# Crystals of two elements and their calculated volume per atom, minimum direct gap and density

For 10 crystals of two elements, the volume per atom, minimum direct gap and density given here were obtained from PBE+D3(BJ) calculations carried out with SIESTA. The mean atomic mass listed in the table is not a result of the calculations but follows directly from the chemical formula.

<table>
<tr><th>crystal</th><th>volume per atom (Å³)</th><th>mean atomic mass (u)</th><th>minimum direct gap (eV)</th><th>density (g/cm³)</th></tr>
<tr><td>SiS2 (P2_1/c)</td><td>21.6</td><td>30.74</td><td>2.78</td><td>2.4</td></tr>
<tr><td>SnO2 (P3_221)</td><td>15.9</td><td>50.24</td><td>1.41</td><td>5.2</td></tr>
<tr><td>CO2 (Ima2)</td><td>9.2</td><td>14.67</td><td>6.97</td><td>2.6</td></tr>
<tr><td>SiC (wurtzite)</td><td>10.4</td><td>20.05</td><td>3.95</td><td>3.2</td></tr>
<tr><td>LiBr (CsCl type)</td><td>20.9</td><td>43.42</td><td>3.84</td><td>3.4</td></tr>
<tr><td>SiO2 (fluorite)</td><td>8.0</td><td>20.03</td><td>1.91</td><td>4.1</td></tr>
<tr><td>Na3Sb (P6_3/mmc)</td><td>28.0</td><td>47.68</td><td>0.61</td><td>2.8</td></tr>
<tr><td>SnS2 (P6_3mc)</td><td>22.7</td><td>60.94</td><td>1.31</td><td>4.5</td></tr>
<tr><td>SnC (zinc blende)</td><td>16.5</td><td>65.36</td><td>0.79</td><td>6.6</td></tr>
<tr><td>CdI2 (P3m1)</td><td>35.1</td><td>122.07</td><td>2.49</td><td>5.8</td></tr>
</table>

There is a general tendency for the mean atomic mass to be higher in crystals whose volume per atom is larger. SiS2 and SnO2 go against this: SiS2 has the larger volume per atom of the two (21.6 Å³ against 15.9 Å³), yet its mean atomic mass is lower (30.74 u against 50.24 u). The 3 crystals that contain oxygen have a mean volume per atom of 11.0 Å³, while the remaining ones average 22.2 Å³.